**Crystals that contain lutetium: band gaps**

Let us work through a set of 9 crystals that contain lutetium. Their band gaps were calculated with VASP at the revTPSS level and are listed below. The atomic positions and cell shapes were taken from a relaxation with PBE. The mean atomic mass listed here follows from the formula and does not depend on the calculations.

```
crystal           band gap (eV)  mean atomic mass (u)
LaLuO3 (R-3c)             4.415                  72.4
Lu3NbO7 (Cmcm)            2.845                  66.3
LuNiC2 (Amm2)             0.000                  64.4
LuYO3 (R-3c)              3.662                  62.4
LuYO3 (P3m1)              4.206                  62.4
LuSbN2F2 (P-4m2)          0.499                  60.5
LuNbN2F2 (P-4m2)          1.945                  55.6
LuScO3 (R-3c)             3.454                  53.6
LuYAl2O6 (I-42m)          3.830                  41.4
```

Reading down the band gap column, LaLuO3 has the largest value at 4.415 eV, and LuNiC2 has the smallest at 0.000 eV. Comparing mean atomic mass with band gap, we find no clear relation between the two in this table. The 6 crystals that contain oxygen have a mean band gap of 3.735 eV. For the others, the mean is 0.815 eV.